## Results for films that contain silicon: density of states near the Fermi level and work function

Calculated values of density of states near the Fermi level and work function are given below for 8 films that contain silicon. All were obtained with RPBE in VASP. Prior to these calculations, the structures had been relaxed with PBEsol.

```
crystal,crystal structure,film,DOS within 0.2 eV of the Fermi level (states/eV per atom),work function (eV)
Zr2Si(101),I4/mcm,6.2 Å,1.032,3.1
ZrCuSiAs(100),P4/nmm,3.6 Å,0.648,4.6
Pd2SiGe(100),P2_1,14.8 Å,0.350,4.4
NiPdSi2(010),Pmn2_1,16.1 Å,0.400,4.7
CaSi(001),Cmcm,5.8 Å,1.101,3.4
TiTaSi4(110),F222,8.3 Å,0.536,4.1
Ti2Si3Ge(001),P2/c,8.6 Å,0.675,3.7
TiPtSi2(100),Pmn2_1,8.0 Å,0.473,4.3
```

For CaSi(001), a density of states near the Fermi level of 1.101 states/eV per atom is obtained, the highest in the table. The lowest, 0.350 states/eV per atom, is obtained for Pd2SiGe(100). On the whole, the work function is smaller where the density of states near the Fermi level is higher, although the tendency is not strict. The tendency does not hold for ZrCuSiAs(100) compared with TiPtSi2(100). With density of states near the Fermi level values of 0.648 states/eV per atom and 0.473 states/eV per atom, their work functions are 4.6 eV and 4.3 eV, so the work function of ZrCuSiAs(100) is larger.